**Table of computed bulk modulus, shear modulus and formation energy for crystals that contain gallium**

The table below lists the bulk modulus, shear modulus and formation energy of 8 crystals that contain gallium. All values were calculated with SevenNet-l3i5 in SevenNet 0.13.0.

| crystal | structure | bulk modulus (GPa) | shear modulus (GPa) | formation energy (eV/atom) |
|---|---|---|---|---|
| Al2Ga2InSb2As3 | Cm | 52 | 23.22 | -0.276 |
| Ga4Sb2AsP | P1 | 52 | 26.32 | -0.229 |
| ScGaN2 | P4/mmm | 208 | 119.45 | -0.962 |
| Nb5Ga2W | P-4m2 | 186 | 64.67 | -0.176 |
| MgGa3Ni4 | R-3m | 137 | 18.16 | -0.374 |
| Ga4In2AsP5 | Cm | 62 | 36.28 | -0.334 |
| Al10GaInN12 | C2/m | 245 | 137.29 | -0.963 |
| Al2Ga3InN6 | P31m | 167 | 89.30 | -0.720 |

A higher bulk modulus is, for the most part, accompanied by a higher shear modulus. MgGa3Ni4 and Ga4Sb2AsP do not follow the tendency. The bulk modulus is 137 GPa for MgGa3Ni4 and 52 GPa for Ga4Sb2AsP, so higher for MgGa3Ni4, while the shear modulus of MgGa3Ni4 (18.16 GPa) is lower than that of Ga4Sb2AsP (26.32 GPa). The highest shear modulus in the table belongs to Al10GaInN12, with 137.29 GPa. The lowest shear modulus is that of MgGa3Ni4, with 18.16 GPa.